VASP was used to compute the Debye temperature, shear modulus and minimum direct gap of 15 crystals that contain bismuth with PBEsol. The table collects the results.

```
crystal	structure	elastic Debye temperature (K)	shear modulus (GPa)	minimum direct gap (eV)
LiBiF6	R-3	240.70	15.58	2.9
ScInBi2O6	R-3	364.39	55.90	2.8
Ba2YBiO6	Fm-3m	423.44	72.57	2.3
TaPb2BiO6	C2/m	246.89	32.78	2.1
Y3BiSe2O4	Amm2	294.29	34.80	2.1
GaBiO3	cubic perovskite	471.93	97.44	1.9
KBiS2	R-3m	248.81	24.57	1.7
AgBiSe2	R-3m	191.06	22.31	1.5
BiVO4	P4/nbm	372.18	47.90	1.4
NbBiO4	Cmmm	402.97	61.13	1.3
LiBiTe2	R-3m	187.46	20.60	1.0
CaAlBiO	P6_3mc	273.70	29.55	0.7
Al8BiAs7	Pmm2	343.08	36.67	0.5
BiSbTe2S	Pm	170.93	17.60	0.3
Al2GaBiAs2	I-4m2	279.34	32.21	0.2
```

At the top for minimum direct gap stands LiBiF6, with 2.9 eV. At the bottom stands Al2GaBiAs2, with 0.2 eV. The Debye temperature and the minimum direct gap show no clear link in this table. Split the table in two. The 3 crystals that contain aluminium average 0.5 eV in minimum direct gap, the rest 1.8 eV.